For 8 crystals that contain tin, the formation energy and density were calculated with SOGGA11 in VASP 6.6.1, and the results are collected in the table.

```
crystal     structure  formation energy (eV/atom)  density (g/cm³)
Be2GeSnP4         I-4                      -0.344              3.7
Si2Sn        I4_1/amd                       0.136              4.0
Cu2GeSnP4         I-4                      -0.040              4.6
Zn2GeSnAs4        I-4                      -0.099              5.4
ZnSnAs2         I-42d                      -0.130              5.4
Hf3SnS8            P2                      -1.088              5.6
V2SnC        P6_3/mmc                      -0.558              6.8
CuAuPd4Sn2       Pmmm                      -0.404             11.5
```

Among these crystals, the formation energy is highest for Si2Sn and lowest for Hf3SnS8, at 0.136 eV/atom and -1.088 eV/atom respectively. There is a tendency for the formation energy to be lower where the density is higher. Cu2GeSnP4 and Be2GeSnP4 go against this tendency. The density of Cu2GeSnP4 is higher (4.6 g/cm³ against 3.7 g/cm³), while its formation energy is higher: -0.040 eV/atom against -0.344 eV/atom.